Using the unnamed code with r2SCAN+D3(BJ)-ATM, I calculated the electron affinity, surface energy, minimum direct gap and ionisation energy of 13 films with (11-20) faces, as listed below.

| crystal | crystal structure | film | electron affinity (eV) | surface energy (J/m²) | minimum direct gap (eV) | ionisation energy (eV) |
|---|---|---|---|---|---|---|
| In4AsP3(11-20) | P3m1 | 8.4 Å | 3.77 | 0.70 | 1.8 | 5.529 |
| Sc6TeO12(11-20) | R-3 | 9.2 Å | 1.66 | 1.61 | 3.8 | 5.462 |
| CuScO2(11-20) | R-3m | 6.4 Å | 1.77 | 1.30 | 2.6 | 4.289 |
| GaInF6(11-20) | R-3 | 5.2 Å | 5.54 | 0.90 | 4.7 | 10.211 |
| RbBrO3(11-20) | R3m | 6.1 Å | 1.97 | 0.28 | 4.9 | 6.911 |
| In4CdSb4S(11-20) | R3m | 4.5 Å | 3.63 | 0.41 | 1.7 | 5.088 |
| KBrO3(11-20) | R3m | 17.8 Å | 2.35 | 0.27 | 4.3 | 6.663 |
| Ga2BSbAs2(11-20) | P3m1 | 7.8 Å | 4.17 | 0.85 | 1.3 | 5.069 |
| Sc3AlN4(11-20) | R-3m | 6.2 Å | 2.30 | 2.87 | 1.9 | 3.797 |
| Ga2SbAs(11-20) | P3m1 | 4.2 Å | 3.75 | 0.53 | 1.8 | 5.501 |
| Si2GeSnC2(11-20) | P3m1 | 5.3 Å | 4.52 | 1.28 | 0.2 | 4.680 |
| Zr2AuIrSn2(11-20) | R3m | 4.5 Å | 3.91 | 1.80 | 0.3 | 4.172 |
| ScInN2(11-20) | P3m1 | 5.3 Å | 3.35 | 1.80 | 1.4 | 4.537 |

Sc3AlN4(11-20) had the highest surface energy in the table (2.87 J/m²), and KBrO3(11-20) had the lowest surface energy (0.27 J/m²). Crystals with a higher ionisation energy mostly had a lower surface energy. This did not hold for GaInF6(11-20) compared with In4CdSb4S(11-20). With a higher ionisation energy of 10.211 eV against 5.088 eV, GaInF6(11-20) still had a higher surface energy, 0.90 J/m² against 0.41 J/m². Taking only the 4 crystals that contain scandium, I got a mean surface energy of 1.90 J/m². The others gave a mean of 0.78 J/m². With almost equal ionisation energy, 5.462 eV for Sc6TeO12(11-20) and 5.501 eV for Ga2SbAs(11-20), the two still differed clearly in surface energy, 1.61 J/m² against 0.53 J/m².